# Computed maximum atomic spin moment and maximum gap near the Fermi level for point defects in crystals that contain iodine

The table below lists the calculated maximum atomic spin moment and maximum gap near the Fermi level of 16 point defects in crystals that contain iodine. All values were obtained with PBE in VASP.

```
crystal	crystal structure	defect	max. spin moment of an atom (μB)	max. gap near the Fermi level (eV)
CsRbICl	P4mm	Rb vacancy, cell of 31 atoms	0.11	4.14
RbI	rock salt	Rb vacancy, cell of 31 atoms	0.07	3.82
RbNaHI	P4mm	12.5% Te	0.34	3.10
KI	rock salt	Te-doped, cell of 32 atoms	0.41	3.05
MgI2	–	Te-doped, sheet, cell of 36 atoms	0.33	3.05
K4I3Cl	Pm-3m	Se-doped, cell of 32 atoms	0.49	2.88
BaI2	Pnma	6.25% Se	0.41	2.24
CsI	CsCl type	I interstitial, cell of 33 atoms	0.28	2.07
CsI3	Pnma	25% Ba	0.33	2.01
Na3LiI4	P-43m	Cu interstitial, cell of 33 atoms	0.22	1.63
Cs3SbAsI9	P3m1	Cs vacancy (site 2 of 3), cell of 27 atoms	0.07	1.50
Li4IN	R-3m	6.25% Ni	0.71	0.81
Li4PbSe2I2	P4/mmm	25% S	0.12	0.77
Cs2MnNiI6	P-3m1	I vacancy, cell of 29 atoms	4.31	0.52
BiTeI	–	25% Si, sheet	0.19	0.41
Cs2SnI6	Fm-3m	Sn vacancy, cell of 35 atoms	0.36	0.21
```

The data give no clear sign that the maximum atomic spin moment depends on the maximum gap near the Fermi level in this set.